## Surface energy and work function of films with (001) faces

We calculate the surface energy and work function of 10 films with (001) faces with PBEsol, using VASP 6.6.1, and collect the results in the table below.

| crystal | crystal structure | film | surface energy (J/m²) | work function (eV) |
|---|---|---|---|---|
| FeMoSi2(001) | P2_1 | 14.0 Å | 2.678 | 3.931 |
| FeTe2(001) | Pnnm | 7.7 Å | 1.090 | 4.625 |
| Pd3B(001) | Pnma | 12.1 Å | 1.673 | 5.052 |
| Hf3S4(001) | C2/m | 5.6 Å | 0.513 | 3.699 |
| Co2Pd(001) | Immm | 11.9 Å | 2.777 | 4.363 |
| CoNiSi4(001) | C2/m | 12.9 Å | 2.023 | 5.053 |
| NiGe(001) | Pnma | 5.7 Å | 1.584 | 4.380 |
| CoPtSi2(001) | P2_1 | 14.1 Å | 1.269 | 5.045 |
| ScBi(001) | rock salt | 8.9 Å | 0.594 | 4.079 |
| NaMoF6(001) | Fm-3m | 8.3 Å | 0.075 | 5.503 |

We find no clear link between work function and surface energy in these data. For surface energy, the values run between 0.075 J/m² for NaMoF6(001) and 2.777 J/m² for Co2Pd(001).